The table below holds distance to the site's neighbours and substitution energy for 6 tungsten-doped crystals that contain selenium. All values were calculated with r2SCAN+D3(BJ) using VASP.

```
crystal    crystal structure                     defect  mean distance to neighbours (Å)  substitution energy (eV)
NbMoSe2S2               P3m1  W-doped, cell of 24 atoms                           2.4776                     0.301
NbMoSe4                P-6m2  W-doped, cell of 24 atoms                           2.5404                     0.400
Mo4Se7S                 P3m1  W-doped, cell of 36 atoms                           2.5229                     0.397
Ta2Se                 P4/nmm  W-doped, cell of 24 atoms                           3.0021                     0.490
GaSe                   P-6m2  W-doped, cell of 32 atoms                           2.4418                     4.053
MoSe2               P6_3/mmc  W-doped, cell of 24 atoms                           2.5261                     0.397
```

W-doped GaSe has the highest substitution energy in the table, 4.053 eV. W-doped NbMoSe2S2 has the lowest, 0.301 eV. Distance to the site's neighbours versus substitution energy: no discernible pattern. All defects are neutral, and defect energies are given for exchange of atoms with the pure elements.